This section reports calculated minimum direct gap and volume per atom for 12 crystals of space group F-43m. All values come from vdW-DF-cx calculations carried out in SIESTA.

```
crystal     minimum direct gap (eV)  volume per atom (Å³)
ZrAl2Ru                         0.3                 15.91
TiAl2Ru                         0.5                 14.40
LiZrAlPd                        0.9                 15.91
KSrHfBiO6                       1.0                 14.43
LiHfAlPd                        1.2                 15.62
LaMgTlMoO6                      1.6                 12.58
NaLaMgMoO6                      1.9                 12.03
KLaMgMoO6                       1.9                 12.27
ZnGa4CdO8                       2.0                 11.22
RbLaMgMoO6                      2.0                 12.54
Sc4ZnCdO8                       3.1                 12.47
ZnAl4CdO8                       3.2                 10.22
```

In the series NaLaMgMoO6 12.03 Å³, KLaMgMoO6 12.27 Å³, RbLaMgMoO6 12.54 Å³, where one element is swapped for the next one down its group, every step brings a rise in the volume per atom. The minimum direct gap and the volume per atom broadly move in opposite directions: entries whose minimum direct gap is larger mostly have a volume per atom that is smaller. LiHfAlPd and TiAl2Ru illustrate an exception: the minimum direct gap of LiHfAlPd (1.2 eV) is larger than that of TiAl2Ru (0.5 eV), but the volume per atom of LiHfAlPd (15.62 Å³) is larger than that of TiAl2Ru (14.40 Å³).